### Calculated band gap, lattice parameter c and density for crystals of space group I-4 that contain phosphorus

The following table covers 6 crystals of space group I-4 that contain phosphorus and gives their band gap, lattice parameter c and density as calculated with optB88-vdW in SIESTA 5.4.2.

```
crystal    band gap (eV)   c (Å)  density (g/cm³)
Zn2InPN4             1.4   9.029            5.754
Zn2GaPN4             2.5   8.573            5.433
Cd2SnPbP4            0.0  12.018            5.086
Zn2AlPN4             3.1   8.492            4.743
ScZn2PN4             2.4   9.086            4.680
Mg2VGaP4             0.0  10.896            2.677
```

Cd2SnPbP4 tops the table in lattice parameter c with 12.018 Å. Zn2AlPN4 sits at the bottom with 8.492 Å. A larger band gap usually goes with a smaller lattice parameter c in this set. One exception is ScZn2PN4 compared with Zn2InPN4. Its band gap is larger (2.4 eV against 1.4 eV), while its lattice parameter c is larger (9.086 Å against 9.029 Å). Replacing one element by the next in its group raises the lattice parameter c each time: Zn2AlPN4 8.492 Å, Zn2GaPN4 8.573 Å, Zn2InPN4 9.029 Å.